Computed minimum direct gap, maximum zone-centre phonon frequency without LO shift and minimum optical phonon frequency for crystals that contain hafnium

Using CP2K at the optB88-vdW level, I obtained the minimum direct gap, maximum zone-centre phonon frequency without LO shift and minimum optical phonon frequency for 18 crystals that contain hafnium, as tabulated below.

```
crystal	minimum direct gap (eV)	max. phonon at Γ, no LO shift (cm⁻¹)	min. optical phonon at Γ (cm⁻¹)
HfSiO4 (Cmmm)	1.955	860	188
HfSiC2 (P3m1)	1.355	764	172
HfNiSn (half-Heusler)	1.120	202	162
HfSiC2 (R3m)	1.319	766	142
HfPtSe2S2 (Pm)	0.765	321	67
Hf4TeSe7 (Cm)	0.348	213	58
Zr3HfSe8 (P-3m1)	0.505	249	57
Hf2SnS6 (C2/m)	1.164	325	56
HfSeS (C2/m)	0.715	307	55
Sr2HfO4 (I4/mmm)	4.047	610	49
HfZnCu2S4 (I-42m)	1.170	363	49
Hf3SeS5 (R3)	1.554	322	46
HfSnS4 (P-3m1)	1.652	342	23
ZrHfSe3S (P3m1)	1.010	310	18
ZrHfO4 (P-4m2)	4.334	642	-49
HfO2 (P4_2/nmc)	4.914	648	-84
HfS2 (Pa-3)	0.627	352	-91
HfGeN2 (R-3m)	1.412	559	-155
```

Of all entries, HfO2 has the largest minimum direct gap (4.914 eV) and Hf4TeSe7 the smallest (0.348 eV). I observe a tendency for the maximum zone-centre phonon frequency without LO shift to increase along with the minimum direct gap, with some exceptions. An exception: HfNiSn has a larger minimum direct gap than HfS2 (1.120 eV against 0.627 eV), yet its maximum zone-centre phonon frequency without LO shift of 202 cm⁻¹ is lower than the 352 cm⁻¹ of HfS2. The table lists the computed phonon frequencies, with imaginary ones written as negative values. A structure with such a frequency is not stable in the form I considered.